The table below gives the surface energy and mean nearest-neighbour distance for 13 films that contain silicon. All values were obtained from PET-MAD-S 1.6+D3(BJ) calculations carried out in UPET 0.3.1.

```
crystal            crystal structure    film  surface energy (J/m²)  mean nearest-neighbour distance (Å)
BaSrSi4(110)                  C222_1  20.0 Å                   0.97                                2.663
TiPtSi(001)                     Pnma  14.7 Å                   2.85                                2.457
Si3N4(0001)                   P6_3/m   5.9 Å                   3.12                                1.653
SiO2(101)                   P4_12_12   8.2 Å                   1.27                                1.623
ScVSi2(100)                   Pmn2_1   3.6 Å                   2.07                                2.458
SrSi2(001)                    P4_332   8.2 Å                   0.99                                2.635
Si2CN4(100)                     Aea2   5.5 Å                   1.53                                1.455
ZnSiN2(11-20)                   P3m1   6.1 Å                   1.50                                1.743
Zn3Si2GeN6(10-10)               P31m  14.0 Å                   1.54                                1.776
SiGeO4(010)                     Cmmm   6.1 Å                   1.22                                1.769
ZrTiPt2Si2(100)               Pmn2_1   7.7 Å                   2.79                                2.477
MgSiO3(10-11)                    R-3  11.7 Å                   2.16                                1.772
RuSi(001)                      P2_13   7.0 Å                   2.76                                2.419
```

No systematic correlation between the surface energy and the mean nearest-neighbour distance is apparent in these data. With a mean nearest-neighbour distance of 2.663 Å, BaSrSi4(110) stands at the upper end of the range, while Si2CN4(100), at 1.455 Å, marks the lower end.